# Ionisation energy, electron affinity and band gap for single layers that contain selenium

For each of 12 single layers that contain selenium, the ionisation energy, electron affinity and band gap were calculated using rSCAN as implemented in GPAW 26.7.0, and the results are collected in the following table. Structural relaxation had been carried out with r2SCAN before the present calculations.

| crystal | ionisation energy (eV) | electron affinity (eV) | band gap (eV) |
|---|---|---|---|
| Hf3TeSeS4 | 6.13 | 4.980 | 1.1 |
| HfTeSe | 5.04 | 4.752 | 0.3 |
| In2SeS | 6.44 | 4.420 | 2.0 |
| Zr3TeSeS4 | 6.21 | 5.179 | 1.0 |
| PtSnSe2S2 | 6.36 | 4.896 | 1.5 |
| TiPt2TeSe4S | 5.03 | 4.834 | 0.2 |
| GaIn5Te3Se3 | 5.88 | 4.103 | 1.8 |
| In3TeSeS | 6.09 | 4.265 | 1.8 |
| InSe | 6.26 | 4.364 | 1.9 |
| Ga3TeSeS | 5.94 | 3.783 | 2.2 |
| Zr2Se3S | 6.14 | 5.225 | 0.9 |
| Al3TeSeS | 5.93 | 3.810 | 2.1 |

The electron affinity ranges from 3.783 eV for Ga3TeSeS to 5.225 eV for Zr2Se3S. Crystals with a larger band gap generally have a smaller electron affinity, although the trend is not without exceptions. Hf3TeSeS4 and HfTeSe depart from this trend: Hf3TeSeS4 has the larger band gap (1.1 eV against 0.3 eV), yet its electron affinity is larger (4.980 eV against 4.752 eV).